Crystals of four elements compared by formation energy and mean nearest-neighbour distance

For a first look at crystals of four elements, the table shows the formation energy and mean nearest-neighbour distance of 9 of them, as calculated with PBEsol in SIESTA. The mean atomic mass only depends on which atoms are in the formula, so it is not part of the calculated results.

| crystal | structure | formation energy (eV/atom) | mean nearest-neighbour distance (Å) | mean atomic mass (u) |
|---|---|---|---|---|
| Ga6SbPSe4 | C2/m | -0.32 | 2.6449 | 73.9 |
| HfTiCo2Si2 | P2_1/m | -0.91 | 2.3982 | 66.7 |
| YSc3InN5 | Cm | -1.77 | 2.2285 | 40.9 |
| GaAgSO | P3m1 | -0.58 | 2.1564 | 56.4 |
| Si3Ge3SnC | Cm | 0.17 | 2.1487 | 54.1 |
| ScCuSO | R3m | -1.82 | 2.1362 | 39.1 |
| Li2AlBS4 | I-4 | -1.09 | 2.1130 | 22.5 |
| AlGa5SbN5 | Cm | -0.49 | 1.9930 | 47.3 |
| Sc2AlB3N6 | P31m | -1.11 | 1.6772 | 19.4 |

There is a tendency here: a larger mean nearest-neighbour distance usually goes along with a higher mean atomic mass. Here is one case that does not fit: the mean nearest-neighbour distance is 2.2285 Å for YSc3InN5 and 2.1487 Å for Si3Ge3SnC, while the mean atomic mass is 40.9 u for YSc3InN5 and 54.1 u for Si3Ge3SnC, so YSc3InN5 has the lower mean atomic mass of the two. The largest mean nearest-neighbour distance belongs to Ga6SbPSe4 (2.6449 Å), and the smallest to Sc2AlB3N6 (1.6772 Å).